Calculated values of mean nearest-neighbour distance and work function for 19 films that contain copper are collected in the table. The calculations used PBEsol in VASP 6.6.1.

| crystal | crystal structure | film | mean nearest-neighbour distance (Å) | work function (eV) |
|---|---|---|---|---|
| CuAsS(001) | Pnma | 10.7 Å | 2.22 | 4.867 |
| Ni2CuSi3(111) | – | 12 Å, Cu at the surface | 2.26 | 4.239 |
| Al3NiCu(11-20) | P-3m1 | 8.1 Å | 2.41 | 4.761 |
| AlCuRu(110) | half-Heusler | 4.0 Å | 2.42 | 4.345 |
| Ni2Cu3(100) | C2/m | 10.8 Å | 2.43 | 4.929 |
| NiCu5(100) | C2/m | 7.5 Å | 2.44 | 4.509 |
| ZrCuSi2(100) | P4/nmm | 7.4 Å | 2.44 | 4.382 |
| CoCu4(100) | C2/m | 3.7 Å | 2.45 | 4.837 |
| Cu2Pt(001) | I4/mmm | 14.7 Å | 2.53 | 4.507 |
| Cu2SnBi(11-20) | P-6m2 | 4.2 Å | 2.53 | 4.490 |
| NiCu2Sn(100) | Pmn2_1 | 6.4 Å | 2.57 | 4.710 |
| Cu2AgAuSn2(100) | I4mm | 4.1 Å | 2.57 | 4.326 |
| TaCu(10-10) | R-3m | 6.4 Å | 2.60 | 4.671 |
| Ti2Cu5Au3(110) | – | 10 Å, Ti at the surface | 2.61 | 4.035 |
| Cu2Ag3Au5(11-20) | – | 7 Å, Cu at the surface | 2.62 | 4.944 |
| CuAuSn2(010) | Imm2 | 15.7 Å | 2.63 | 4.525 |
| InCuAg2(11-20) | P3m1 | 7.4 Å | 2.64 | 4.230 |
| Cu2Au(111) | – | 7 Å, Cu at the surface | 2.64 | 4.729 |
| CuAg2Sb(010) | Pmn2_1 | 10.3 Å | 2.74 | 4.544 |

CuAg2Sb(010) shows the largest mean nearest-neighbour distance here (2.74 Å), CuAsS(001) the smallest (2.22 Å). Across the table, the mean nearest-neighbour distance and the work function vary without a clear connection. With a mean nearest-neighbour distance of 2.61 Å and 2.62 Å, Ti2Cu5Au3(110) and Cu2Ag3Au5(11-20) are close, but their work function differs clearly, 4.035 eV against 4.944 eV.